Listing of density and density of states near the Fermi level for crystals that contain carbon

The table lists density and density of states near the Fermi level for 11 crystals that contain carbon, calculated with AM05 in SIESTA 5.4.2. Unlike the other values, the mean atomic mass follows directly from the formula.

```
crystal           density (g/cm³)  mean atomic mass (u)  DOS within 0.2 eV of the Fermi level (states/eV per atom)
TaSiC2 (P3m1)                 7.9                 58.26                                                      0.216
TaNb2P2C (Cm)                 8.6                 73.45                                                      0.594
Ta3MoC4 (Pm-3m)              13.3                 85.86                                                      0.391
In4C3 (R-3m)                  6.9                 70.76                                                      0.049
Li4Tl2CS (R-3m)               5.5                 60.07                                                      0.267
Ta2C (CdI2 type)             15.3                124.64                                                      0.237
NbW2CN2 (P-6m2)              13.5                 83.44                                                      0.289
TaNbC (P3m1)                 11.5                 95.29                                                      0.300
SrCu4TeC (R3m)                7.0                 68.77                                                      0.324
GeSn2C (P3m1)                 6.0                 80.52                                                      0.190
TiNbC (P3m1)                  6.4                 50.93                                                      0.965
```

Of all entries, Li4Tl2CS shows the lowest density, 5.5 g/cm³, and Ta2C the highest density, 15.3 g/cm³. A higher mean atomic mass mostly goes with a higher density.

Compare GeSn2C with TaSiC2: the mean atomic mass of GeSn2C is higher at 80.52 u (against 58.26 u), but its density of 6.0 g/cm³ is lower than the 7.9 g/cm³ of TaSiC2. Although its atoms are heavier, GeSn2C is the less dense crystal. The reason is space: the volume per atom of GeSn2C is 22.4 Å³, while that of TaSiC2 is 12.2 Å³. Since density equals mean atomic mass divided by volume per atom, this outweighs the heavier atoms. Of the crystals listed, 5 contain tantalum. Their mean density is 11.3 g/cm³, that of the others 7.5 g/cm³.